Results for crystals that contain zinc: minimum direct gap, minimum optical phonon frequency, effective hole mass and effective electron mass

The table gives minimum direct gap, minimum optical phonon frequency, effective hole mass and effective electron mass of 14 crystals that contain zinc. These are calculated values, obtained with PBEsol in VASP.

```
crystal      structure  minimum direct gap (eV)  min. optical phonon at Γ (cm⁻¹)  hole mass (mₑ)  electron mass (mₑ)
ZnSi2SnO7           C2                     3.19                               44             1.9               0.378
Mg2ZnC3N6         C2/m                     3.13                              141             1.0               0.957
ZnBeGe2N4          I-4                     2.40                              197             0.5               0.250
MgZnSe2         Pmc2_1                     1.81                               50             0.4               0.144
HfZnN2        I4_1/amd                     1.69                              -92             0.6               0.381
MgZnAl4Se8       F-43m                     1.67                               82             0.5               0.189
CaZn2SeS2         P3m1                     1.59                               28             0.5               0.164
Zn5SeS4            R3m                     1.55                               42             0.4               0.154
ZnPbS2           P-4m2                     1.51                               55             0.6               0.336
Zn2BeCd3S6        P3m1                     1.40                               30             0.4               0.170
Zn2AgBO4         I-42m                     1.24                               76             1.4               0.273
Mg3Zn2CdSe6       P3m1                     1.22                               23             0.4               0.123
ZnCdSe2          P-4m2                     0.72                               52             0.2               0.069
ZnCd3TeSe3        P3m1                     0.48                               25             0.2               0.060
```

In most cases, a larger effective electron mass goes with a larger effective hole mass. The trend fails for HfZnN2 and Zn2AgBO4. Of the two, HfZnN2 has the larger effective electron mass, at 0.381 mₑ against 0.273 mₑ. Yet its effective hole mass of 0.6 mₑ is smaller than the 1.4 mₑ of Zn2AgBO4.

Where the table shows a negative frequency, the mode is imaginary. The structure is then not stable as it stands.